### Computed volume per atom and density of crystals that contain niobium

For 13 crystals that contain niobium, the volume per atom and density were obtained from PBE calculations carried out in the unnamed plane-wave code, and the results are compiled below. The mean atomic mass column is determined by the formula of each crystal, not by the calculations.

| crystal | mean atomic mass (u) | volume per atom (Å³) | density (g/cm³) |
|---|---|---|---|
| NbSb (P4/nmm) | 107 | 20.97 | 8.499 |
| Nb3RuC (Pm-3m) | 78 | 21.18 | 6.142 |
| Nb3Cd (P6_3/mmc) | 98 | 18.73 | 8.670 |
| Nb2SiO3 (P-6m2) | 44 | 20.70 | 3.501 |
| NbSb (zinc blende) | 107 | 31.17 | 5.718 |
| NbCl (P4/mmm) | 64 | 16.41 | 6.495 |
| SrNb (rock salt) | 90 | 31.17 | 4.809 |
| NbC3 (P6_3/mmc) | 32 | 10.57 | 5.062 |
| Nb2H (Pn-3m) | 62 | 13.66 | 7.570 |
| NbN2 (R-3m) | 40 | 13.18 | 5.079 |
| NbH3 (P6_3/m) | 24 | 7.79 | 5.115 |
| Ba2Nb (antifluorite) | 123 | 43.12 | 4.719 |
| Nb3C2 (Pm-3m) | 61 | 14.57 | 6.901 |

For the crystals considered here, mean atomic mass and density vary largely independently of each other.